Each of the 8 crystals with the rock-salt structure below is given with its bulk modulus, lattice parameter a and elastic constant C11. These were calculated with HSE06 in the unnamed code.

| crystal | bulk modulus (GPa) | a (Å) | C11 (GPa) |
|---|---|---|---|
| BaS | 44.1 | 6.41 | 95.6 |
| HgS | 78.9 | 5.51 | 90.3 |
| LaS | 87.6 | 5.86 | 211.7 |
| ZnS | 95.5 | 5.08 | 152.4 |
| CeS | 99.2 | 5.59 | 267.2 |
| YS | 101.3 | 5.50 | 244.0 |
| TaAs | 174.4 | 5.22 | 421.3 |
| TaN | 367.5 | 4.38 | 796.4 |

- At 6.41 Å, the lattice parameter a of BaS is the largest here. The lattice parameter a of TaN, 4.38 Å, is the smallest.
- Most pairs of crystals follow one pattern. The one with the larger lattice parameter a has the lower bulk modulus.
- Compare YS and ZnS. The lattice parameter a is larger for YS (5.50 Å) than for ZnS (5.08 Å). The bulk modulus is higher for YS (101.3 GPa) than for ZnS (95.5 GPa).